We calculated the mean nearest-neighbour distance, band gap and lattice parameter c of 12 crystals with the rutile structure with WC. The runs were done in SIESTA. The table shows the results. The calculations do not give the mean atomic mass. The formula does.

| crystal | mean atomic mass (u) | mean nearest-neighbour distance (Å) | band gap (eV) | c (Å) |
|---|---|---|---|---|
| RuSe2 | 86 | 2.44 | 0.00 | 3.835 |
| WO2 | 72 | 1.97 | 0.00 | 2.685 |
| HfO2 | 70 | 2.08 | 3.82 | 3.213 |
| RuS2 | 55 | 2.31 | 0.00 | 3.641 |
| CdF2 | 50 | 2.20 | 2.85 | 3.524 |
| PdF2 | 48 | 2.08 | 0.00 | 3.476 |
| ZrO2 | 41 | 2.10 | 3.45 | 3.255 |
| GeO2 | 35 | 1.90 | 0.90 | 2.925 |
| ZnF2 | 34 | 2.03 | 3.87 | 3.161 |
| VO2 | 28 | 1.91 | 0.00 | 2.818 |
| TiO2 | 27 | 1.95 | 1.80 | 2.952 |
| MgH2 | 9 | 1.93 | 3.43 | 3.045 |

Crystals with a larger mean nearest-neighbour distance mostly have a larger lattice parameter c. The tendency does not hold for WO2 and GeO2. The mean nearest-neighbour distance of WO2 is larger (1.97 Å, against 1.90 Å for GeO2). Its lattice parameter c is smaller (2.685 Å, against 2.925 Å). The mean nearest-neighbour distance ranges from 1.90 Å for GeO2 to 2.44 Å for RuSe2. Consider TiO2 1.95 Å, ZrO2 2.10 Å, HfO2 2.08 Å. One element goes down a group from each crystal to the next. The mean nearest-neighbour distance does not change in one direction.